The following 13 crystals of space group Pm-3m were calculated with PBE+D3(BJ) in VASP 6.6.1, and the table reports their densities. The mean atomic mass column follows from the formula of each crystal and is included for reference.

```
crystal,density (g/cm³),mean atomic mass (u)
Ag,9.13,107.9
Cl,2.62,35.5
HCl4,2.81,28.6
Li3HS,1.79,10.8
K,0.89,39.1
CdSe4,5.34,85.7
C4F,2.14,13.4
Li3HSe,2.99,20.2
LaB6,4.83,29.1
Mo,9.51,96.0
P,3.69,31.0
Pd3PbC,11.77,107.7
Ge,6.34,72.6
```

Taken as a whole, the entries with a higher density also show a higher mean atomic mass in most cases. Li3HSe and K run counter to this tendency. Li3HSe has the higher density of the two, 2.99 g/cm³ against 0.89 g/cm³, but a lower mean atomic mass, 20.2 u against 39.1 u. Although the atoms of K are heavier, K is the less dense of the two because they take up more room, with a volume per atom of 72.8 Å³ against 11.2 Å³ for Li3HSe. Density is the mean atomic mass divided by the volume per atom, so the larger volume accounts for the difference.